Data for crystals that contain fluorine: formation energy, maximum atomic spin moment and volume per atom

For 6 crystals that contain fluorine, the formation energy, maximum atomic spin moment and volume per atom were calculated with PBE+U, using VASP. The values are given in the table below.

| crystal | formation energy (eV/atom) | max. spin moment of an atom (μB) | volume per atom (Å³) |
|---|---|---|---|
| Li2NiF5 (C2/c) | −2.59 | 1.0 | 10.36 |
| Na2TiMnF8 (I-4) | −3.26 | 4.7 | 13.01 |
| Na2MgVF7 (Imma) | −3.36 | 1.9 | 13.13 |
| SrFe2F7 (C2) | −3.09 | 4.4 | 13.61 |
| Sr2Mn7F18 (P-1) | −3.21 | 4.7 | 14.42 |
| Cs3MnFe2F9 (P6_3/mmc) | −2.85 | 4.7 | 17.26 |

Within this table, the formation energy gives no clear indication of the maximum atomic spin moment. In this set, the formation energy is highest for Li2NiF5 and lowest for Na2MgVF7, with values of −2.59 eV/atom and −3.36 eV/atom.